## Table of density of states near the Fermi level and mean nearest-neighbour distance for crystals of space group Pmm2

This table contains calculated density of states near the Fermi level and mean nearest-neighbour distance for 9 crystals of space group Pmm2. Method: PBE+D3(BJ). Program: GPAW. The mean atomic mass is not a calculated result. It follows from the chemical formula.

```
crystal	mean atomic mass (u)	DOS within 0.2 eV of the Fermi level (states/eV per atom)	mean nearest-neighbour distance (Å)
ZrTiP2Cl2	45	0.2	2.497
SnC3	39	0.1	1.589
GaBiAsP	96	0.3	2.516
GaInAsN	68	0.2	2.197
ZrMoPCl	63	0.5	2.521
SiGeSb2Cl2	69	0.4	2.464
ScB3N4	17	0.1	1.498
Al4As2PN	38	0.2	2.127
InB3N4	25	0.1	1.493
```

The largest mean nearest-neighbour distance in the table belongs to ZrMoPCl (2.521 Å), the smallest mean nearest-neighbour distance to InB3N4 (1.493 Å). A higher density of states near the Fermi level mostly goes with a larger mean nearest-neighbour distance in this set. An exception is SiGeSb2Cl2: its density of states near the Fermi level is higher than that of ZrTiP2Cl2 (0.4 states/eV per atom against 0.2 states/eV per atom), but its mean nearest-neighbour distance is smaller (2.464 Å against 2.497 Å).

Some of these crystals exist only on paper, and calculations of this kind do not show which of them can be made.